### Calculated maximum shift of a host atom, defect formation energy and outward shift of the neighbours of point defects in crystals that contain germanium

The table lists the maximum shift of a host atom, defect formation energy and outward shift of the neighbours of 11 point defects in crystals that contain germanium, calculated with SevenNet-l3i5 in SevenNet.

```
crystal      crystal structure                                                             defect  max. shift of a host atom (Å)  defect formation energy (eV)  mean outward shift of neighbours (Å)
TiGeO4                    Cmmm                O vacancy (next to 1 Ge and 2 Ti), cell of 23 atoms                          0.647                         4.317                                  −0.1
SiGeSn2O8                 Cmm2                          O vacancy (site 4 of 4), cell of 23 atoms                          0.572                         3.798                                   0.0
Si3Ge2C                   P3m1                  C-on-Si antisite (next to 4 Ge), cell of 24 atoms                          0.492                         1.020                                  −0.3
SiGe3                     R-3m                         Ge vacancy (site 3 of 3), cell of 31 atoms                          0.455                         1.340                                  −0.4
Si4Ge3Sn                   R3m                         Si vacancy (site 3 of 4), cell of 31 atoms                          0.385                         0.690                                  −0.4
LaPd2Ge2                I4/mmm                                La-on-Pd antisite, cell of 25 atoms                          0.342                         1.605                                   0.3
Ge2SiN4                     Cc                          N vacancy (site 3 of 4), cell of 27 atoms                          0.261                         2.495                                  −0.1
Ni2Pt2SiGe3                 Pm  Ge-on-Ni antisite (next to 4 Ge, 4 Pt and 2 Si), cell of 32 atoms                          0.242                         1.621                                   0.1
Si4Ge5Sn                    Cm                  Sn-on-Si antisite (site 4 of 4), cell of 30 atoms                          0.198                         0.115                                   0.2
Si4Ge7Sn3                I-4m2                  Ge-on-Si antisite (site 2 of 2), cell of 28 atoms                          0.061                        −0.139                                   0.1
Si5Ge3                    P3m1                  Ge-on-Si antisite (site 3 of 5), cell of 32 atoms                          0.052                        −0.195                                   0.0
```

The O vacancy in TiGeO4 has the largest maximum shift of a host atom in the table, at 0.647 Å, and the Ge-on-Si antisite in Si5Ge3 the smallest, at 0.052 Å. Ranking the crystals by defect formation energy and by maximum shift of a host atom gives broadly similar orders, with a higher defect formation energy usually meaning a larger maximum shift of a host atom. The N vacancy in Ge2SiN4 departs from this tendency: its defect formation energy is higher than that of the C-on-Si antisite in Si3Ge2C (2.495 eV against 1.020 eV), yet its maximum shift of a host atom is smaller (0.261 Å against 0.492 Å). The defect energies refer to neutral defects, with atoms exchanged with the pure elements.